## Summary of minimum direct gap and ionisation energy for films that contain magnesium

For 8 films that contain magnesium, the minimum direct gap and ionisation energy were calculated with HSE06@PBE, using GPAW 26.7.0. The results are given in the table below. The crystal structures had been relaxed with PBEsol before these calculations were run.

| crystal | crystal structure | film | minimum direct gap (eV) | ionisation energy (eV) |
|---|---|---|---|---|
| MgZnCd2S4(11-20) | P3m1 | 10.0 Å | 3.1 | 6.7 |
| Mg3H2Cl4(100) | I4/mmm | 7.3 Å | 5.7 | 8.3 |
| MgSiO3(100) | – | 10 Å, Si at the surface | 5.0 | 7.9 |
| MgCd2Se3(100) | I-4m2 | 10.7 Å | 2.5 | 6.4 |
| MgCdS2(11-20) | P3m1 | 8.2 Å | 3.5 | 7.1 |
| CaMg2Sb2(0001) | P-3m1 | 22.4 Å | 2.3 | 4.2 |
| LiMgN(001) | Pnma | 10.0 Å | 1.5 | 3.6 |
| Mg2AsI(11-20) | P3m1 | 4.1 Å | 2.7 | 5.5 |

The ionisation energy ranges from 3.6 eV for LiMgN(001) to 8.3 eV for Mg3H2Cl4(100). The ionisation energy and the minimum direct gap mostly move in the same direction. A crystal with a higher ionisation energy usually also has a larger minimum direct gap. Compare MgCd2Se3(100) and Mg2AsI(11-20): the ionisation energy is higher for MgCd2Se3(100) (6.4 eV as opposed to 5.5 eV), yet the minimum direct gap of MgCd2Se3(100) is smaller, at 2.5 eV against 2.7 eV.